Table of formation energy, volume per atom and band gap for crystals of space group Cm

The table below lists the formation energy, volume per atom and band gap I have calculated so far for 20 crystals of space group Cm, using r2SCAN in VASP 6.6.1.

| crystal | formation energy (eV/atom) | volume per atom (Å³) | band gap (eV) |
|---|---|---|---|
| TaNbBi2 | 0.410 | 22.950 | 0.00 |
| Co3NiRuSi10 | -0.390 | 13.030 | 0.00 |
| Ge7Pb3C2 | 0.577 | 22.825 | 0.00 |
| AlIn4As3N2 | -0.149 | 21.869 | 0.00 |
| NbW2Si5Sn | -0.167 | 14.814 | 0.00 |
| Si7Sn9 | 0.150 | 28.148 | 0.17 |
| Sr4IBr7 | -2.461 | 39.376 | 4.67 |
| Zr2W3MoN6 | -0.764 | 10.803 | 0.00 |
| BaMgI2F2 | -2.838 | 27.758 | 3.05 |
| Ta2Nb2N5 | -1.297 | 11.253 | 0.00 |
| Al6NiPt3Ru2 | -0.934 | 13.486 | 0.00 |
| Mg3SeS2 | -1.592 | 23.725 | 3.68 |
| CoNi4Pt2RuSi8 | -0.535 | 12.966 | 0.00 |
| Si7Sn2C | 0.260 | 20.126 | 0.00 |
| GaIn5As3N3 | -0.103 | 20.425 | 0.00 |
| Ca4I5Br3 | -2.142 | 38.781 | 4.03 |
| KTlAg6Se4 | -0.369 | 24.077 | 0.67 |
| Cs2Y2Hg2Se3S3 | -1.483 | 30.757 | 2.03 |
| MgZnGeO4 | -2.001 | 11.852 | 2.04 |
| Ta3Si4Ge2C5 | 0.146 | 13.658 | 0.00 |

As far as I can see, the volume per atom tends to follow the band gap: where the band gap is larger, the volume per atom is usually larger too. I note an exception in MgZnGeO4 compared with TaNbBi2: its band gap is larger (2.04 eV versus 0.00 eV), while its volume per atom is smaller (11.852 Å³ versus 22.950 Å³). Among the crystals that contain iodine, 3 in all, the volume per atom averages 35.305 Å³, against 18.633 Å³ for the others.